## Computed product of resistivity and mean free path, elastic constant C12, lattice parameter a and elastic constant C11 for crystals of space group P-6m2 that contain germanium

The product of resistivity and mean free path, elastic constant C12, lattice parameter a and elastic constant C11 in this table rest on calculations with PBEsol in the unnamed plane-wave code and cover 10 crystals of space group P-6m2 that contain germanium.

| crystal | resistivity × mean free path (×10⁻¹⁶ Ω m²) | C12 (GPa) | a (Å) | C11 (GPa) |
|---|---|---|---|---|
| RuMoGe | 13.45 | 271.14 | 4.211 | 448.8 |
| VRuGe | 8.73 | 267.13 | 4.150 | 392.5 |
| TaRuGe | 9.74 | 237.95 | 4.248 | 421.5 |
| NbRuGe | 10.13 | 228.38 | 4.250 | 410.3 |
| Mo2GeC | 14.21 | 169.84 | 2.979 | 408.3 |
| TaNbGe2 | 11.08 | 160.88 | 4.426 | 148.6 |
| SrGeSn | 16.78 | 70.93 | 4.709 | 53.6 |
| SrCdGe | 26.55 | 36.92 | 4.515 | 104.6 |
| BaAlGe | 20.45 | 30.32 | 4.334 | 108.8 |
| SrMgGe | 37.89 | 29.42 | 4.563 | 87.7 |

As a rule, the elastic constant C11 is higher where the elastic constant C12 is higher, with some exceptions. Compared with NbRuGe, VRuGe has a higher elastic constant C12 (267.13 GPa against 228.38 GPa) and still an elastic constant C11 that is lower (392.5 GPa against 410.3 GPa). At 448.8 GPa, the elastic constant C11 of RuMoGe is the highest in the table. The lowest elastic constant C11 belongs to SrGeSn, with 53.6 GPa.